# Point defects in crystals that contain tin and their calculated distance to the site's neighbours, density of states near the Fermi level and change in volume per atom

All values of distance to the site's neighbours, density of states near the Fermi level and change in volume per atom in the table refer to 13 point defects in crystals that contain tin and were computed with VASP 6.6.1 at the PBEsol level.

```json
[
  {"crystal": "Si7Sn", "crystal structure": "P3m1", "defect": "Al-doped, cell of 32 atoms", "mean distance to neighbours (Å)": 2.411, "DOS within 0.4 eV of the Fermi level (states/eV per atom)": 0.084, "change in volume (%)": -1.21},
  {"crystal": "Si3Ge2SnC2", "crystal structure": "Pm", "defect": "25% P", "mean distance to neighbours (Å)": 2.379, "DOS within 0.4 eV of the Fermi level (states/eV per atom)": 0.145, "change in volume (%)": 7.01},
  {"crystal": "SiGeSn", "crystal structure": "P-3m1", "defect": "12.5% P", "mean distance to neighbours (Å)": 2.465, "DOS within 0.4 eV of the Fermi level (states/eV per atom)": 0.155, "change in volume (%)": -0.20},
  {"crystal": "ZnSnAs2", "crystal structure": "R3m", "defect": "C-doped, cell of 28 atoms", "mean distance to neighbours (Å)": 2.026, "DOS within 0.4 eV of the Fermi level (states/eV per atom)": 0.163, "change in volume (%)": -4.05},
  {"crystal": "Si3Ge4Sn3C2", "crystal structure": "Pmm2", "defect": "12.5% As", "mean distance to neighbours (Å)": 2.522, "DOS within 0.4 eV of the Fermi level (states/eV per atom)": 0.166, "change in volume (%)": 0.39},
  {"crystal": "Ge3Sn", "crystal structure": "R3m", "defect": "8.33% P", "mean distance to neighbours (Å)": 2.490, "DOS within 0.4 eV of the Fermi level (states/eV per atom)": 0.184, "change in volume (%)": -0.12},
  {"crystal": "GeSn", "crystal structure": "P-3m1", "defect": "25% P", "mean distance to neighbours (Å)": 2.532, "DOS within 0.4 eV of the Fermi level (states/eV per atom)": 0.204, "change in volume (%)": -1.48},
  {"crystal": "Sn", "crystal structure": "P6_3/mmc", "defect": "As-doped, cell of 36 atoms", "mean distance to neighbours (Å)": 2.743, "DOS within 0.4 eV of the Fermi level (states/eV per atom)": 0.212, "change in volume (%)": -0.67},
  {"crystal": "Sn5C3", "crystal structure": "P-43m", "defect": "8.33% Si", "mean distance to neighbours (Å)": 2.660, "DOS within 0.4 eV of the Fermi level (states/eV per atom)": 0.255, "change in volume (%)": 2.79},
  {"crystal": "Si4SnC", "crystal structure": "P3m1", "defect": "N-doped, −1.6% biaxial strain in the (0001) plane, cell of 24 atoms", "mean distance to neighbours (Å)": 2.133, "DOS within 0.4 eV of the Fermi level (states/eV per atom)": 0.291, "change in volume (%)": -0.69},
  {"crystal": "HgPtSn", "crystal structure": "half-Heusler", "defect": "Ni-doped, cell of 24 atoms", "mean distance to neighbours (Å)": 2.663, "DOS within 0.4 eV of the Fermi level (states/eV per atom)": 0.437, "change in volume (%)": -1.76},
  {"crystal": "Nb2SnC", "crystal structure": "P6_3/mmc", "defect": "In-doped, cell of 32 atoms", "mean distance to neighbours (Å)": 3.099, "DOS within 0.4 eV of the Fermi level (states/eV per atom)": 0.494, "change in volume (%)": -0.13},
  {"crystal": "Ti2Ga2GeSn", "crystal structure": "P4mm", "defect": "Cd-doped, cell of 24 atoms", "mean distance to neighbours (Å)": 2.817, "DOS within 0.4 eV of the Fermi level (states/eV per atom)": 0.633, "change in volume (%)": -0.72}
]
```

In general, a larger distance to the site's neighbours goes along with a higher density of states near the Fermi level in this set. Not all pairs follow the trend. For Si3Ge4Sn3C2 with 12.5% As, the distance to the site's neighbours is larger than for N-doped Si4SnC (2.522 Å against 2.133 Å), while the density of states near the Fermi level of Si3Ge4Sn3C2 with 12.5% As (0.166 states/eV per atom) is lower than that of N-doped Si4SnC (0.291 states/eV per atom).

An additional exception appears for Al-doped Si7Sn and C-doped ZnSnAs2, where the larger distance to the site's neighbours belongs to Al-doped Si7Sn (2.411 Å, as opposed to 2.026 Å) even though the density of states near the Fermi level of Al-doped Si7Sn is lower (0.084 states/eV per atom compared with 0.163 states/eV per atom). Averaged over the 5 crystals that contain silicon, the distance to the site's neighbours is 2.382 Å, compared with 2.629 Å for the others. The largest distance to the site's neighbours in the table is found for In-doped Nb2SnC, at 3.099 Å, and the smallest for C-doped ZnSnAs2, at 2.026 Å.